# Maximum atomic spin moment, degree of spin polarisation near the Fermi level and density of states near the Fermi level across crystals that contain oxygen

We worked through 11 crystals that contain oxygen in Quantum ESPRESSO 7.5, computing the maximum atomic spin moment, degree of spin polarisation near the Fermi level and density of states near the Fermi level of each with PBEsol, and the results went into the table below.

```
crystal           structure  max. spin moment of an atom (μB)  degree of spin polarisation (%)  DOS within 0.2 eV of the Fermi level (states/eV per atom)
La2VCoO6             P4/mmm                             0.909                             80.3                                                       0.50
Ti2MnCoO6                R3                             3.341                             96.7                                                       0.40
MgFe2O3              I4/mmm                             3.407                             95.5                                                       0.33
TiBO3                  R-3c                             0.721                            100.0                                                       0.63
FeAgO2                 R-3m                             1.032                             83.2                                                       0.85
Na2CuO2              I4/mmm                             0.391                             95.7                                                       0.51
BaLaFe2O6             Fm-3m                             2.697                             41.5                                                       0.32
TiMnPb2O6            P4/mmm                             2.394                             94.5                                                       0.16
TiTaO4                P-4m2                             0.522                             81.6                                                       0.74
ZrTi2PbO6            P4/mmm                             0.505                             34.9                                                       0.53
YFeO3      cubic perovskite                             2.062                             67.6                                                       0.49
```

Of all the crystals, FeAgO2 had the highest density of states near the Fermi level, 0.85 states/eV per atom, and TiMnPb2O6 had the lowest density of states near the Fermi level, 0.16 states/eV per atom. Crystals whose maximum atomic spin moment was larger usually had a density of states near the Fermi level that was lower, with some exceptions.

FeAgO2 and Na2CuO2 were among the cases that broke the trend. With 1.032 μB, FeAgO2 had a maximum atomic spin moment that was larger than the 0.391 μB of Na2CuO2, and still its density of states near the Fermi level of 0.85 states/eV per atom was higher than the 0.51 states/eV per atom of Na2CuO2. Ti2MnCoO6 and TiMnPb2O6 broke the pattern too: Ti2MnCoO6 had the larger maximum atomic spin moment, 3.341 μB against 2.394 μB, yet its density of states near the Fermi level was higher, 0.40 states/eV per atom against 0.16 states/eV per atom.

Calculations like these did not tell us whether all of these crystals can be made, and some of them exist only on paper.